I ran PBEsol calculations in SIESTA for 19 films that contain cobalt, and the table collects the resulting work function, density of states near the Fermi level and maximum atomic spin moment. The geometries were relaxed beforehand, using PBE.

| crystal | crystal structure | film | work function (eV) | DOS within 0.2 eV of the Fermi level (states/eV per atom) | max. spin moment of an atom (μB) |
|---|---|---|---|---|---|
| Al2CoNi(110) | – | 10 Å, Al at the surface | 4.7 | 0.587 | 0.3 |
| CoSe2(001) | Pa-3 | 8.8 Å | 4.7 | 0.522 | 0.7 |
| Ta2CoMo(110) | Heusler | 8.9 Å | 4.3 | 0.865 | 0.9 |
| BeCo(110) | CsCl type | 7.3 Å | 5.0 | 1.038 | 1.0 |
| AlCoCu(110) | half-Heusler | 3.9 Å | 4.1 | 1.026 | 1.1 |
| CoNi3B2(110) | Fmm2 | 3.6 Å | 4.5 | 0.961 | 1.2 |
| Al2CoPtRu2(110) | P4mm | 8.2 Å | 4.8 | 1.016 | 1.3 |
| CoRu(10-10) | P-3m1 | 6.9 Å | 4.6 | 1.337 | 1.8 |
| Co2Ni2AuPt(001) | – | 13 Å, Au at the surface | 4.9 | 1.311 | 1.8 |
| CoNiCu(110) | I4mm | 3.5 Å | 4.7 | 1.119 | 1.9 |
| Co2Rh(10-10) | CdI2 type | 9.0 Å | 4.4 | 1.328 | 2.0 |
| FeCo2(0001) | CdI2 type | 6.2 Å | 4.8 | 1.125 | 2.6 |
| Fe2CoCu(110) | Pmmm | 8.3 Å | 4.8 | 1.056 | 2.8 |
| AlFeCo2(110) | P4/mmm | 4.0 Å | 4.6 | 1.208 | 2.8 |
| Fe2CoNiB2(110) | Fmm2 | 7.2 Å | 4.3 | 0.814 | 2.9 |
| FeCo(010) | P2_1/m | 12.0 Å | 4.7 | 0.933 | 2.9 |
| Fe2CoNi(110) | Pmmm | 4.1 Å | 4.7 | 1.046 | 2.9 |
| Fe2Co2NiPt(110) | P4/mmm | 4.1 Å | 4.8 | 0.784 | 3.0 |
| MnFeCo2(010) | Immm | 4.1 Å | 4.6 | 0.941 | 3.6 |

Knowing the density of states near the Fermi level of a crystal in this table does not help much in guessing its maximum atomic spin moment. The maximum atomic spin moments range from 0.3 μB for Al2CoNi(110) up to 3.6 μB for MnFeCo2(010). The density of states near the Fermi level barely separates AlCoCu(110) (1.026 states/eV per atom) from Fe2CoNi(110) (1.046 states/eV per atom). The maximum atomic spin moment does, at 1.1 μB against 2.9 μB. Averaging the maximum atomic spin moment gives 2.9 μB for the 8 crystals that contain iron and 1.3 μB for all the others.